The table below lists the maximum shift of a host atom and density of states near the Fermi level of 10 point defects in crystals that contain barium, and every value in it was calculated with r2SCAN in VASP 6.6.1.

| crystal | crystal structure | defect | max. shift of a host atom (Å) | DOS within 0.4 eV of the Fermi level (states/eV per atom) |
|---|---|---|---|---|
| Ba3Sc2HfO9 | P-3m1 | Hf-on-Sc antisite, cell of 30 atoms | 0.04 | 0.70 |
| BaYCo2O5 | P4/mmm | Ba vacancy, cell of 35 atoms | 0.08 | 0.42 |
| BaMg2 | P6_3/mmc | Mg vacancy (12-fold site), cell of 35 atoms | 0.14 | 0.78 |
| BaRh2 | cubic Laves | C interstitial, cell of 25 atoms | 0.20 | 1.00 |
| BaAl9Fe2 | P6/mmm | O interstitial, cell of 25 atoms | 0.26 | 0.43 |
| BaMoO3 | cubic perovskite | Ba-on-Mo antisite, cell of 35 atoms | 0.31 | 0.33 |
| BaPd2 | cubic Laves | O interstitial, cell of 25 atoms | 0.35 | 0.30 |
| Ba2TiNbO6 | P4/mmm | Ti interstitial, cell of 31 atoms | 0.46 | 0.29 |
| Ba2LaTaCu2O8 | P4/mmm | O vacancy (next to 2 Ta), cell of 27 atoms | 0.50 | 0.14 |
| Ba2CuHgO4 | P4/mmm | Li interstitial, cell of 33 atoms | 1.50 | 0.19 |

Of all the crystals listed, the C interstitial in BaRh2 has the highest density of states near the Fermi level (1.00 states/eV per atom) and the O vacancy in Ba2LaTaCu2O8 the lowest (0.14 states/eV per atom). The density of states near the Fermi level and the maximum shift of a host atom generally move in opposite directions here: where the density of states near the Fermi level is higher, the maximum shift of a host atom is usually smaller. Not every pair follows the trend, however. The C interstitial in BaRh2 has a higher density of states near the Fermi level than the Hf-on-Sc antisite in Ba3Sc2HfO9, with 1.00 states/eV per atom compared with 0.70 states/eV per atom, but its maximum shift of a host atom of 0.20 Å is larger than the 0.04 Å of the Hf-on-Sc antisite in Ba3Sc2HfO9. Among the crystals listed, 6 contain oxygen. Their density of states near the Fermi level averages 0.34 states/eV per atom, compared with 0.63 states/eV per atom for the others.